Here we have calculated the defect formation energy and maximum gap near the Fermi level for 11 aluminium vacancies in crystals that contain phosphorus, using PBE as the method and VASP 6.6.1 as the program, and collected the results in a table.

| crystal | crystal structure | defect | defect formation energy (eV) | max. gap near the Fermi level (eV) |
|---|---|---|---|---|
| Al4PN3 | Pm | Al vacancy (site 4 of 4), +1.5% biaxial strain in the (001) plane, cell of 31 atoms | 6.2 | 0.53 |
| Al4GaP5 | I-4 | Al vacancy, cell of 29 atoms | 5.1 | 1.24 |
| GaAlP2 | P3m1 | Al vacancy, cell of 35 atoms | 4.9 | 1.27 |
| AlGa3P4 | P-4m2 | Al vacancy, cell of 31 atoms | 4.6 | 1.28 |
| Al6P5N | P31m | Al vacancy (site 1 of 3), cell of 35 atoms | 4.5 | 1.12 |
| Al2In2AsP3 | Amm2 | Al vacancy (next to 2 As and 2 P), cell of 31 atoms | 4.2 | 0.97 |
| Al2Ga3InP6 | Pm | Al vacancy (site 1 of 2), cell of 23 atoms | 4.0 | 1.50 |
| Al2GaP3 | Cm | Al vacancy (site 4 of 4), cell of 23 atoms | 3.9 | 1.36 |
| Al3GaAs2P2 | Pmm2 | Al vacancy (site 2 of 3), cell of 31 atoms | 3.8 | 1.08 |
| Al6Sb2As3P | Cm | Al vacancy (site 2 of 6), cell of 35 atoms | 3.5 | 0.80 |
| Al4SbAsP2 | P-42m | Al vacancy, cell of 31 atoms | 3.4 | 0.37 |

Reading down the column, we find that the defect formation energy is highest for the Al vacancy in Al4PN3, at 6.2 eV, and lowest for the Al vacancy in Al4SbAsP2, at 3.4 eV. For these crystals, the maximum gap near the Fermi level varies without any clear link to the defect formation energy. If we separate the crystals that contain arsenic from the others, we find a mean defect formation energy of 3.7 eV for these 4 and 4.7 eV for the remaining ones.